## Table of formation energy and lattice parameter a for crystals with the spinel structure that contain sulfur

Listed below are 16 crystals with the spinel structure that contain sulfur with their formation energy and lattice parameter a. All values were calculated with MACE-MPA-0 in MACE 0.3.16.

| crystal | formation energy (eV/atom) | a (Å) |
|---|---|---|
| CaLu2S4 | −2.069 | 11.30 |
| MgSc2S4 | −1.787 | 10.72 |
| Lu2ZnS4 | −1.696 | 10.83 |
| Y2CdS4 | −1.683 | 11.33 |
| La2CdS4 | −1.663 | 11.79 |
| Sc2CdS4 | −1.567 | 10.85 |
| Sc2FeS4 | −1.390 | 10.51 |
| ZnAl2S4 | −1.026 | 10.10 |
| MgIn2S4 | −0.819 | 10.86 |
| Al2HgS4 | −0.810 | 10.38 |
| In2CdS4 | −0.610 | 10.99 |
| Cr2FeS4 | −0.547 | 9.92 |
| FeCo2S4 | −0.430 | 9.29 |
| Co2CuS4 | −0.412 | 9.50 |
| In2NiS4 | −0.392 | 10.51 |
| FeNi2S4 | −0.377 | 9.37 |

- The formation energy and the lattice parameter a broadly run in opposite directions: the crystals with a higher formation energy mostly have a smaller lattice parameter a.
- This does not hold for In2CdS4 and MgSc2S4. The formation energy of In2CdS4 is higher (−0.610 eV/atom against −1.787 eV/atom), but its lattice parameter a is larger, at 10.99 Å against 10.72 Å.
- Likewise, In2NiS4 does not follow the tendency when set beside Cr2FeS4. At −0.392 eV/atom, its formation energy is higher than the −0.547 eV/atom of Cr2FeS4, while its lattice parameter a (10.51 Å) is larger than that of Cr2FeS4 (9.92 Å).
- When one element is exchanged for heavier members of the same group, as in Sc2CdS4 10.85 Å, Y2CdS4 11.33 Å, La2CdS4 11.79 Å, the lattice parameter a rises at each step.